Calculated mean nearest-neighbour distance and density of states near the Fermi level: crystals of two elements

Calculated mean nearest-neighbour distance and density of states near the Fermi level of 8 crystals of two elements are given below. Method: PBE+D3(BJ). Program: CP2K. Mean atomic mass: from the formula, not from the calculations.

\begin{tabular}{lrrr}
\hline
crystal & mean nearest-neighbour distance (Å) & DOS within 0.2 eV of the Fermi level (states/eV per atom) & mean atomic mass (u) \\
\hline
Si3C (R3m) & 2.0085 & 0.196 & 24 \\
Cu3Bi (Fm-3m) & 2.7411 & 0.351 & 100 \\
Ba3C (P6\_3/mcm) & 2.8091 & 0.857 & 106 \\
CuSn2 (I4/mmm) & 2.8792 & 0.404 & 100 \\
InCd3 (Immm) & 2.9719 & 0.333 & 113 \\
NaSb (P6\_3/mmc) & 2.9917 & 0.698 & 72 \\
NaIn (Fd-3m) & 3.1576 & 0.227 & 69 \\
GaSb (P4/mmm) & 3.2260 & 0.467 & 96 \\
\hline
\end{tabular}

GaSb has the largest mean nearest-neighbour distance in the table (3.2260 Å), Si3C the smallest (2.0085 Å). Density of states near the Fermi level and mean nearest-neighbour distance show no clear relation in this table.